The following table collects calculated Fermi velocity and volume per atom for 8 crystals of space group I4/mmm. We obtain them with revTPSS in VASP 6.6.1. We take the mean atomic mass from the chemical formula. No calculation is needed for it.

| crystal | mean atomic mass (u) | mean Fermi velocity (×10⁵ m/s) | volume per atom (Å³) |
|---|---|---|---|
| TiSi2 | 34.7 | 4.6 | 13.85 |
| NbSi2 | 49.7 | 6.9 | 14.53 |
| CaGe2 | 61.8 | 8.7 | 21.55 |
| Zr2Cu | 82.0 | 4.1 | 18.85 |
| NbMo2 | 94.9 | 7.8 | 16.28 |
| Zr2Au | 126.5 | 4.3 | 20.71 |
| NbW2 | 153.5 | 8.1 | 16.22 |
| Hf2Au | 184.7 | 5.0 | 19.81 |

The data give no clear link between the volume per atom and the Fermi velocity. The lowest Fermi velocity belongs to Zr2Cu (4.1 ×10⁵ m/s), the highest Fermi velocity to CaGe2 (8.7 ×10⁵ m/s).